Crystals that contain strontium: mean nearest-neighbour distance and band gap

Below you will find 6 crystals that contain strontium. Their mean nearest-neighbour distance and band gap were computed with r2SCAN in VASP.

```
crystal               mean nearest-neighbour distance (Å)  band gap (eV)
SrMg2Pb (P4/mmm)                                   3.3083            0.0
SrCaInPd2 (Cc)                                     2.8983            0.0
CsSrNbWO6 (F-43m)                                  2.1763            0.0
SrHfFe2O6 (R3)                                     2.0118            1.8
Sr2MgPb2O7 (P-42_1m)                               2.0848            1.8
Ba3SrTaNbO9 (P3m1)                                 2.1751            3.6
```

If you compare pairs of crystals, the one with the larger band gap mostly has the smaller mean nearest-neighbour distance. An example that breaks the pattern: Ba3SrTaNbO9 (band gap 3.6 eV, mean nearest-neighbour distance 2.1751 Å) and SrHfFe2O6 (band gap 1.8 eV, mean nearest-neighbour distance 2.0118 Å). Although the band gap of Ba3SrTaNbO9 is larger, its mean nearest-neighbour distance is larger.